**Mean nearest-neighbour distance and surface energy for a set of films that contain iron**

Set out below are the mean nearest-neighbour distance and surface energy of 17 films that contain iron. Every value was calculated with LAMMPS, using EAM.

| crystal | crystal structure | film | mean nearest-neighbour distance (Å) | surface energy (J/m²) |
|---|---|---|---|---|
| FeCoPt(100) | Imm2 | 5.3 Å | 2.48 | 2.659 |
| Fe3Ni2Pt(100) | C2/m | 7.7 Å | 2.49 | 2.138 |
| Fe2NiPt(110) | Pmmm | 4.2 Å | 2.50 | 2.127 |
| Fe3NiPdPt(010) | Amm2 | 5.5 Å | 2.53 | 2.026 |
| Fe2Co5(100) | C2/m | 4.1 Å | 2.48 | 1.994 |
| FeCo2Ni(100) | I-4m2 | 7.0 Å | 2.48 | 1.912 |
| Fe3Ni2(0001) | R-3m | 12.1 Å | 2.41 | 1.863 |
| FeCo(010) | Cmmm | 11.9 Å | 2.44 | 1.775 |
| FeCoNi(11-20) | P3m1 | 4.0 Å | 2.41 | 1.762 |
| Fe4Ni(110) | I4/m | 9.0 Å | 2.45 | 1.755 |
| Fe2Ni3(100) | C2/m | 10.6 Å | 2.43 | 1.736 |
| FeCoNi2(110) | Pmmm | 4.0 Å | 2.47 | 1.735 |
| Fe3Co(010) | Cmmm | 8.1 Å | 2.45 | 1.602 |
| Fe2CoNi(110) | Pmmm | 8.2 Å | 2.48 | 1.591 |
| Fe2Co(001) | Fmmm | 11.9 Å | 2.46 | 1.532 |
| AlFe3(110) | Fm-3m | 8.1 Å | 2.51 | 1.473 |
| Fe3Pd(111) | Cu3Au type | 8.6 Å | 2.57 | 1.436 |

No crystal in the table exceeds FeCoPt(100) in surface energy (2.659 J/m²), and none falls below Fe3Pd(111) (1.436 J/m²). The mean nearest-neighbour distance does not appear to follow the surface energy in any consistent way here. The 4 crystals that contain platinum have a mean surface energy of 2.237 J/m², the remainder one of 1.705 J/m².